**Calculated distance to the site's neighbours and change in volume per atom of lead-doped crystals**

Calculations with MACE-MPA-0 in MACE gave the distance to the site's neighbours and change in volume per atom shown here. The table contains 13 lead-doped crystals.

\begin{tabular}{lrrrr}
\hline
crystal & crystal structure & defect & mean distance to neighbours (Å) & change in volume (\%) \\
\hline
MnO2 & P4\_2nm & Pb-doped, cell of 36 atoms & 2.107 & 4.753 \\
AlGaInN3 & Cm & Pb-doped, cell of 24 atoms & 2.185 & 1.697 \\
Al2GaInO6 & R3 & Pb-doped, cell of 40 atoms & 2.267 & 1.280 \\
Al2PN & R3m & Pb-doped, cell of 28 atoms & 2.287 & 2.800 \\
MnAl2O4 & spinel & Pb-doped, cell of 28 atoms & 2.321 & 6.032 \\
GaInCu2O4 & Pmma & Pb-doped, cell of 32 atoms & 2.342 & 4.949 \\
Ti4Bi2O11 & C2/m & Pb-doped, cell of 34 atoms & 2.538 & 0.348 \\
Al2InP3 & P3m1 & Pb-doped, cell of 24 atoms & 2.688 & 3.363 \\
LaCrO3 & R-3c & Pb-doped, cell of 40 atoms & 2.758 & -0.173 \\
InAs & zinc blende & Pb-doped, cell of 32 atoms & 2.795 & 1.264 \\
InSb & zinc blende & Pb-doped, cell of 32 atoms & 2.989 & 0.911 \\
Li3TlTe3 & Pm-3m & Pb-doped, cell of 56 atoms & 3.052 & 0.232 \\
KI & rock salt & Pb-doped, cell of 32 atoms & 3.448 & -0.906 \\
\hline
\end{tabular}

Crystals with a larger distance to the site's neighbours mostly have a smaller change in volume per atom. This is a tendency, and exceptions occur. Against the trend, the change in volume per atom of Pb-doped GaInCu2O4 is larger than that of Pb-doped AlGaInN3, at 4.949 % against 1.697 %. This holds although the distance to the site's neighbours of Pb-doped GaInCu2O4 is larger, at 2.342 Å against 2.185 Å. The largest distance to the site's neighbours in the table belongs to Pb-doped KI, at 3.448 Å. The smallest belongs to Pb-doped MnO2, at 2.107 Å. For the 3 crystals that contain gallium, the distance to the site's neighbours averages 2.265 Å. For all others it averages 2.698 Å.